## Computed outward shift of the neighbours, defect formation energy and maximum shift of a host atom, point defects in crystals that contain aluminium

The table lists the outward shift of the neighbours, defect formation energy and maximum shift of a host atom of 6 point defects in crystals that contain aluminium, calculated with PBE in GPAW 26.7.0.

| crystal | crystal structure | defect | mean outward shift of neighbours (Å) | defect formation energy (eV) | max. shift of a host atom (Å) |
|---|---|---|---|---|---|
| Al2Si | CdI2 type | Al-on-Si antisite, cell of 27 atoms | -0.012 | -0.12 | 0.06 |
| Al2CoRu | Heusler | Ru vacancy, cell of 31 atoms | -0.048 | 1.55 | 0.05 |
| Al3Cu | P4/mmm | Cu vacancy, cell of 31 atoms | -0.030 | 0.82 | 0.09 |
| AlB4P5 | Cm | B vacancy (site 2 of 4), cell of 29 atoms | -0.095 | 2.85 | 0.53 |
| AlCuGe2P4 | I-4 | P-on-Al antisite, cell of 32 atoms | -0.101 | 2.56 | 0.11 |
| AlGa2As3 | P3m1 | Ga-on-Al antisite, cell of 24 atoms | 0.013 | 0.28 | 0.01 |

The B vacancy in AlB4P5 has the largest maximum shift of a host atom in the table (0.53 Å), and the Ga-on-Al antisite in AlGa2As3 has the smallest maximum shift of a host atom (0.01 Å). Outward shift of the neighbours and maximum shift of a host atom mostly change in opposite directions, with larger outward shifts of the neighbours going along with smaller maximum shifts of a host atom. Compare the Al-on-Si antisite in Al2Si and the Ru vacancy in Al2CoRu. With -0.012 Å, the outward shift of the neighbours of the Al-on-Si antisite in Al2Si is larger than the -0.048 Å of the Ru vacancy in Al2CoRu, yet its maximum shift of a host atom, 0.06 Å, is larger than 0.05 Å. All defects are treated as neutral. Their energies refer to exchange of atoms with the pure elements.